Comparing band gap, ionisation energy and electron affinity in films that contain silicon

We calculated the band gap, ionisation energy and electron affinity of 6 films that contain silicon with r2SCAN, using VASP. The results are shown in the table below. The atomic positions and cell shapes come from an earlier relaxation with PBEsol.

```
crystal        crystal structure                    film  band gap (eV)  ionisation energy (eV)  electron affinity (eV)
LaSi(010)                   Pnma                   4.0 Å           0.41                    2.64                    2.23
Si3GeC2(100)                Imm2                   9.6 Å           0.72                    5.50                    4.78
SiGe(100)                  I-4m2         7.8 Å, H-capped           1.35                    4.72                    3.37
SiC(110)             zinc blende        12.3 Å, H-capped           2.19                    5.29                    3.10
Si5Se2O8(001)                  –  9 Å, Se at the surface           2.86                    6.77                    3.91
SiO2(0001)                P3_121                   9.1 Å           4.32                    8.73                    4.40
```

Of all the crystals in the table, SiO2(0001) has the largest band gap, at 4.32 eV, and LaSi(010) has the smallest band gap, at 0.41 eV. Comparing any two crystals in the table, the one with the larger band gap will usually have the higher ionisation energy too. This is a general pattern rather than a rule without exceptions. We can see an exception when we compare SiGe(100) with Si3GeC2(100). SiGe(100) has the larger band gap (1.35 eV against 0.72 eV), and yet its ionisation energy of 4.72 eV is lower than the 5.50 eV of Si3GeC2(100).